# Computed defect formation energy, maximum shift of a host atom and outward shift of the neighbours for bismuth vacancies

Using UPET at the PET-OMat-S level, I obtained the defect formation energy, maximum shift of a host atom and outward shift of the neighbours of 12 bismuth vacancies, as listed below.

| crystal | crystal structure | defect | defect formation energy (eV) | max. shift of a host atom (Å) | mean outward shift of neighbours (Å) |
|---|---|---|---|---|---|
| GeBiTe2 | R-3m | Bi vacancy, cell of 27 atoms | -0.8 | 0.28 | -0.09 |
| Li3Bi | P6_3/mmc | Bi vacancy, cell of 23 atoms | 0.6 | 0.46 | 0.04 |
| GeBi2Te4 | – | Bi vacancy (site 1 of 2), sheet, cell of 27 atoms | 0.9 | 0.67 | -0.09 |
| AlNi6Bi | P4/mmm | Bi vacancy, cell of 31 atoms | 1.7 | 0.21 | -0.12 |
| InBi2SbTe6 | – | Bi vacancy (site 1 of 2), sheet, cell of 19 atoms | 1.8 | 1.79 | 0.02 |
| BiSbTe2Se | – | Bi vacancy, sheet, cell of 19 atoms | 1.9 | 1.80 | 0.10 |
| PbBi2Se4 | – | Bi vacancy, sheet, cell of 27 atoms | 2.0 | 1.03 | 0.27 |
| Zr3Mo3Bi2 | R32 | Bi vacancy, cell of 31 atoms | 2.2 | 0.45 | -0.08 |
| Na2AgBi3S6 | C2/m | Bi vacancy (site 1 of 2), cell of 23 atoms | 2.8 | 0.70 | 0.11 |
| TlBiS2 | R-3m | Bi vacancy, +1.5% biaxial strain in the (0001) plane, cell of 27 atoms | 3.3 | 0.32 | 0.31 |
| Bi2SO2 | P-3m1 | Bi vacancy, cell of 29 atoms | 4.3 | 0.39 | 0.31 |
| KBiS2 | R-3m | Bi vacancy, cell of 27 atoms | 4.5 | 0.27 | 0.23 |

Among these crystals, the defect formation energy of the Bi vacancy in KBiS2 is highest, at 4.5 eV, while that of the Bi vacancy in GeBiTe2 is lowest, at -0.8 eV. In most cases, the crystal with the higher defect formation energy also has the larger outward shift of the neighbours. The tendency does not hold for the Bi vacancy in AlNi6Bi and the Bi vacancy in Li3Bi: although the defect formation energy of the Bi vacancy in AlNi6Bi (1.7 eV) is higher than that of the Bi vacancy in Li3Bi (0.6 eV), the outward shift of the neighbours of the Bi vacancy in AlNi6Bi (-0.12 Å) is smaller than that of the Bi vacancy in Li3Bi (0.04 Å). The mean defect formation energy is 3.7 eV among the 4 crystals that contain sulfur and 1.3 eV among the others. I treat the defects as neutral and take the pure elements as the source and sink of exchanged atoms.